## A table of formation energy, lattice parameter a, effective hole mass and density for crystals with the half-Heusler structure

Here we look at 6 crystals with the half-Heusler structure. For each one, the table gives the formation energy, lattice parameter a, effective hole mass and density as calculated with r2SCAN+rVV10 using VASP 6.6.1.

| crystal | formation energy (eV/atom) | a (Å) | hole mass (mₑ) | density (g/cm³) |
|---|---|---|---|---|
| NbFeBi | 0.1399 | 6.031 | 0.949 | 10.83 |
| LiMgAs | -0.8872 | 6.148 | 0.328 | 3.03 |
| TaFeSb | -0.2010 | 5.906 | 0.913 | 11.56 |
| LiZnAs | -0.6125 | 5.885 | 0.166 | 4.80 |
| NbFeP | -0.6449 | 5.519 | 0.864 | 7.10 |
| LiCdAs | -0.5686 | 6.261 | 0.093 | 5.26 |

The largest effective hole mass belongs to NbFeBi, at 0.949 mₑ. At the other end sits LiCdAs, whose effective hole mass of 0.093 mₑ is the smallest in the table. Next, compare density and effective hole mass. In this table, a higher density usually goes along with a larger effective hole mass. Looking closely, LiCdAs and LiMgAs do not fit the pattern. The density is 5.26 g/cm³ for LiCdAs and 3.03 g/cm³ for LiMgAs, while the effective hole mass is 0.093 mₑ for LiCdAs and 0.328 mₑ for LiMgAs, so the effective hole mass of LiCdAs is smaller. Of the crystals listed, 3 contain iron. Their mean effective hole mass is 0.909 mₑ, while the others have a mean of 0.196 mₑ.